Density of states near the Fermi level, volume per atom and density of crystals of three elements

This table gathers calculated values of density of states near the Fermi level, volume per atom and density for 11 crystals of three elements. The calculations used PBEsol and were run in the unnamed plane-wave code. The mean atomic mass comes from the formula alone and needs no calculation.

```json
[
  {"crystal": "CrCo3Si4 (R3)", "DOS within 0.2 eV of the Fermi level (states/eV per atom)": 0.9, "volume per atom (Å³)": 11.0, "mean atomic mass (u)": 42.64, "density (g/cm³)": 6.5},
  {"crystal": "TiAgS2 (P-3m1)", "DOS within 0.2 eV of the Fermi level (states/eV per atom)": 0.6, "volume per atom (Å³)": 16.7, "mean atomic mass (u)": 54.96, "density (g/cm³)": 5.5},
  {"crystal": "NaW2S4 (P2/m)", "DOS within 0.2 eV of the Fermi level (states/eV per atom)": 0.6, "volume per atom (Å³)": 18.8, "mean atomic mass (u)": 74.13, "density (g/cm³)": 6.6},
  {"crystal": "Ti2InN (R3m)", "DOS within 0.2 eV of the Fermi level (states/eV per atom)": 0.6, "volume per atom (Å³)": 14.0, "mean atomic mass (u)": 56.14, "density (g/cm³)": 6.6},
  {"crystal": "ZrV3C4 (Pm-3m)", "DOS within 0.2 eV of the Fermi level (states/eV per atom)": 0.5, "volume per atom (Å³)": 9.8, "mean atomic mass (u)": 36.51, "density (g/cm³)": 6.2},
  {"crystal": "ZnCuS2 (P3m1)", "DOS within 0.2 eV of the Fermi level (states/eV per atom)": 0.5, "volume per atom (Å³)": 18.0, "mean atomic mass (u)": 48.26, "density (g/cm³)": 4.5},
  {"crystal": "InAu3Sb2 (I4/mmm)", "DOS within 0.2 eV of the Fermi level (states/eV per atom)": 0.4, "volume per atom (Å³)": 22.5, "mean atomic mass (u)": 158.21, "density (g/cm³)": 11.7},
  {"crystal": "ZnInSb (P4/nmm)", "DOS within 0.2 eV of the Fermi level (states/eV per atom)": 0.4, "volume per atom (Å³)": 24.0, "mean atomic mass (u)": 100.65, "density (g/cm³)": 7.0},
  {"crystal": "ZrTi3N4 (P-6m2)", "DOS within 0.2 eV of the Fermi level (states/eV per atom)": 0.3, "volume per atom (Å³)": 9.9, "mean atomic mass (u)": 36.36, "density (g/cm³)": 6.1},
  {"crystal": "Al6NiPt3 (P3m1)", "DOS within 0.2 eV of the Fermi level (states/eV per atom)": 0.2, "volume per atom (Å³)": 15.3, "mean atomic mass (u)": 80.58, "density (g/cm³)": 8.7},
  {"crystal": "ZrHfC2 (P4/nmm)", "DOS within 0.2 eV of the Fermi level (states/eV per atom)": 0.1, "volume per atom (Å³)": 12.5, "mean atomic mass (u)": 73.43, "density (g/cm³)": 9.8}
]
```

InAu3Sb2 shows the highest density in the table, at 11.7 g/cm³, while ZnCuS2 shows the lowest, at 4.5 g/cm³. Crystals with a higher mean atomic mass tend to have a higher density as well.

TiAgS2 and CrCo3Si4 go against this trend: TiAgS2 has the higher mean atomic mass of the two (54.96 u against 42.64 u), yet its density is lower (5.5 g/cm³ against 6.5 g/cm³). Comparing TiAgS2 and CrCo3Si4, the heavier atoms of TiAgS2 are more than offset by the room they occupy: the volume per atom is 16.7 Å³ against 11.0 Å³. This is why TiAgS2 is less dense. Likewise, ZnCuS2 combines a higher mean atomic mass than ZrV3C4 (48.26 u compared with 36.51 u) with a density that is lower (4.5 g/cm³ compared with 6.2 g/cm³). Density is mean atomic mass over volume per atom, so the larger volume per atom of ZnCuS2 (18.0 Å³ against 9.8 Å³ for ZrV3C4) makes it the less dense crystal despite its heavier atoms. With almost equal mean atomic masses of 74.13 u and 73.43 u, NaW2S4 and ZrHfC2 still differ clearly in density: 6.6 g/cm³ against 9.8 g/cm³.